We look at 15 crystals that contain rhodium in this table. The densities of states near the Fermi level were calculated with r2SCAN, using VASP. The geometry of each crystal was relaxed earlier, using PBE. No calculation is behind the mean atomic mass. You can read it off the formula.

```
crystal	mean atomic mass (u)	DOS within 0.2 eV of the Fermi level (states/eV per atom)
RhIr2 (CdI2 type)	162.45	0.999
Rh3Ru (P6_3/mmc)	102.45	1.429
Sr2RhO4 (I4/mmm)	48.88	0.323
RhSi (P2_1/c)	65.50	0.086
Rh3W (P6_3/mmc)	123.14	0.745
LaRhGe3 (I4mm)	91.94	0.320
Rh2Ir (CdI2 type)	132.68	1.175
RhRu2 (C2/c)	101.68	0.893
LaRh2B2C (I4/mmm)	63.06	0.344
Al3Rh (P4/mmm)	45.96	0.366
RhMo (R-3m)	99.43	0.887
Cu3Rh (R-3m)	73.39	0.678
Al6CoRh (P-6m2)	40.47	0.175
Rh3Re (P6_3/mmc)	123.74	1.099
Al4CoRhIr2 (P4/mmm)	81.78	0.180
```

Compare the mean atomic mass with the density of states near the Fermi level. On the whole, a higher mean atomic mass comes with a higher density of states near the Fermi level. The tendency does not always hold. For Al4CoRhIr2 the mean atomic mass is 81.78 u, for Al3Rh it is 45.96 u. The density of states near the Fermi level of Al4CoRhIr2 is 0.180 states/eV per atom, which is lower than the 0.366 states/eV per atom of Al3Rh. The mean density of states near the Fermi level is 0.240 states/eV per atom for the 3 crystals that contain aluminium. It is 0.748 states/eV per atom for all the others. Of all crystals here, Rh3Ru has the highest density of states near the Fermi level: 1.429 states/eV per atom. RhSi has the lowest density of states near the Fermi level: 0.086 states/eV per atom.